Calculations with PBE+U in GPAW gave the net spin moments per atom shown below for 10 crystals that contain fluorine. The geometries used here come from an earlier relaxation with PBEsol. Unlike the other columns, the mean atomic mass is fixed by the formula alone.

| crystal | net moment per atom (μB) | mean atomic mass (u) |
|---|---|---|
| KNaFeF4 (I4mm) | 0.00 | 27.70 |
| CoF2 (rutile) | 0.00 | 32.31 |
| KMnF3 (cubic perovskite) | 0.00 | 30.21 |
| InCuF4 (R-3m) | 0.00 | 42.39 |
| Cu2AgF3 (P-3m1) | 0.04 | 48.66 |
| KNaNiF4 (I4mm) | 0.29 | 28.11 |
| Rb2KCrF6 (Fm-3m) | 0.30 | 37.60 |
| K2NaCoF6 (F-43m) | 0.40 | 27.41 |
| Na3CoF6 (Fm-3m) | 0.40 | 24.19 |
| Co2NF (R3m) | 0.76 | 37.72 |

Mean net spin moment per atom: 0.39 μB for the 4 crystals that contain cobalt, 0.10 μB for the rest. Sorting by net spin moment per atom gives no clear ordering of the mean atomic mass.